## Ionisation energy, electron affinity and minimum direct gap of films with (10-10) faces

Each of the 8 films with (10-10) faces in the table was calculated with HSE06@PBE in GPAW 26.7.0, and the table gives the resulting ionisation energy, electron affinity and minimum direct gap. The crystal structures used here had been relaxed beforehand with r2SCAN.

```
crystal           crystal structure    film  ionisation energy (eV)  electron affinity (eV)  minimum direct gap (eV)
AlGaInAs3(10-10)             P6_3mc   3.5 Å                     5.6                    3.25                      2.3
Al2GaB3N6(10-10)               P31m   8.6 Å                     6.0                    2.12                      3.9
MgTe(10-10)                wurtzite  11.9 Å                     6.3                    3.03                      3.2
ZnSe(10-10)                  P6_3mc   3.5 Å                     6.5                    3.32                      3.2
CsICl2(10-10)                  R-3m   7.2 Å                     6.7                    3.35                      3.4
MgO(10-10)                 wurtzite   8.6 Å                     6.8                    2.28                      4.6
HfGeO4(10-10)                P6_3mc   5.2 Å                     7.0                    4.08                      2.9
KAlMo2O8(10-10)               P-3m1   9.7 Å                     7.6                    5.52                      2.2
```

The minimum direct gap ranges from 2.2 eV for KAlMo2O8(10-10) to 4.6 eV for MgO(10-10). As a rule, though not without exceptions, the minimum direct gap is smaller for crystals whose electron affinity is larger. A departure from this pattern is seen for CsICl2(10-10) and AlGaInAs3(10-10). Their electron affinities are 3.35 eV and 3.25 eV, so CsICl2(10-10) has the larger electron affinity, but the minimum direct gaps are 3.4 eV and 2.3 eV, so the minimum direct gap of CsICl2(10-10) is larger.